The table below lists the minimum direct gap, density, effective electron mass and mean nearest-neighbour distance of 10 crystals of four elements, calculated with PBEsol in VASP 6.6.1.

<table>
<tr><th>crystal</th><th>structure</th><th>minimum direct gap (eV)</th><th>density (g/cm³)</th><th>electron mass (mₑ)</th><th>mean nearest-neighbour distance (Å)</th></tr>
<tr><td>MgCd4SeS4</td><td>R3m</td><td>0.8</td><td>4.51</td><td>0.1</td><td>2.515</td></tr>
<tr><td>CsLaSi2O6</td><td>P4/mmm</td><td>1.5</td><td>6.56</td><td>0.3</td><td>2.021</td></tr>
<tr><td>Al2Ga6AsP7</td><td>P3m1</td><td>1.2</td><td>3.87</td><td>0.3</td><td>2.365</td></tr>
<tr><td>Sr2YSbO6</td><td>Fm-3m</td><td>3.7</td><td>5.61</td><td>0.4</td><td>2.187</td></tr>
<tr><td>RbKTa2O6</td><td>Amm2</td><td>2.1</td><td>7.50</td><td>0.4</td><td>2.159</td></tr>
<tr><td>ZrHfSn2O8</td><td>P2</td><td>3.1</td><td>7.31</td><td>0.4</td><td>2.033</td></tr>
<tr><td>Cs2Ni3P2I2</td><td>Fmm2</td><td>1.4</td><td>4.92</td><td>0.8</td><td>2.589</td></tr>
<tr><td>ZnPb3SeS3</td><td>Pm</td><td>1.3</td><td>6.08</td><td>0.8</td><td>2.574</td></tr>
<tr><td>CdGePbS4</td><td>I-4</td><td>2.3</td><td>4.54</td><td>1.1</td><td>2.358</td></tr>
<tr><td>LaYNb2O8</td><td>P2</td><td>3.6</td><td>5.88</td><td>1.8</td><td>1.980</td></tr>
</table>

The minimum direct gap ranges from 0.8 eV for MgCd4SeS4 up to 3.7 eV for Sr2YSbO6. A larger minimum direct gap tends to come with a smaller mean nearest-neighbour distance in this table. Sr2YSbO6 does not fit this tendency. Its minimum direct gap is larger than that of CsLaSi2O6 (3.7 eV against 1.5 eV), yet its mean nearest-neighbour distance is larger (2.187 Å against 2.021 Å).